# Crystals of space group R3m: minimum direct gaps

The values of minimum direct gaps in the table come from r2SCAN+rVV10 calculations in VASP 6.6.1 on 10 crystals of space group R3m. We take the crystal structures as relaxed with r2SCAN+D3(BJ) and do not relax them again. The formula alone fixes the mean atomic mass, so the calculations do not affect it.

| crystal | minimum direct gap (eV) | mean atomic mass (u) |
|---|---|---|
| GaS | 2.21 | 51 |
| MoSeS | 1.68 | 69 |
| GaSe | 1.40 | 74 |
| GaTe | 1.06 | 99 |
| GaBiTeSe2 | 1.02 | 113 |
| TiSeS | 0.94 | 53 |
| BiSbTeSe2 | 0.77 | 123 |
| SnSeS | 0.57 | 77 |
| Sb2TeSe2 | 0.52 | 106 |
| BiSbTe3 | 0.45 | 143 |

Where the minimum direct gap is larger, the mean atomic mass is usually lower. One exception involves GaBiTeSe2 and SnSeS. The minimum direct gap of GaBiTeSe2 is larger (1.02 eV against 0.57 eV), but its mean atomic mass is higher (113 u against 77 u). Averaged over the 3 crystals that contain antimony, the minimum direct gap comes to 0.58 eV, against 1.27 eV for the rest.